Using r2SCAN+D3(BJ) in VASP, we calculate the energy above the bulk and mean nearest-neighbour distance for each of 20 sheets that contain tantalum. The table shows the values.

```
crystal             form  energy above the bulk (J/m²)  mean nearest-neighbour distance (Å)
TaSnSeS3    single layer                           0.3                               2.4881
TaSnSe2S2       2 layers                           0.3                               2.5228
TiTaSnS6    single layer                           0.4                               2.4257
ZrHfTaS6    single layer                           0.4                               2.4972
HfTaSe2S2   single layer                           0.4                               2.5255
TaPtTe5     single layer                           0.4                               2.7255
TaPtTe2Se2  single layer                           0.4                               2.5878
Ta2PdSe6    single layer                           0.4                               2.5273
HfTaTe2S2       3 layers                           0.4                               2.5928
TaNbPdS6    single layer                           0.4                               2.3997
TaIrTe4         2 layers                           0.4                               2.6937
TaSeS           4 layers                           0.5                               2.5091
TaMoS4      single layer                           0.5                               2.4251
TaS2            3 layers                           0.5                               2.4673
TaWMo2S8    single layer                           0.5                               2.4075
TaMoSe4     single layer                           0.5                               2.5533
TaTeS           4 layers                           0.5                               2.5780
ScTaS6      single layer                           0.5                               2.2831
TaTe2       single layer                           0.5                               2.7413
TaWTe2S2        2 layers                           0.5                               2.5301
```

Sorting by energy above the bulk leaves the mean nearest-neighbour distance without a clear pattern.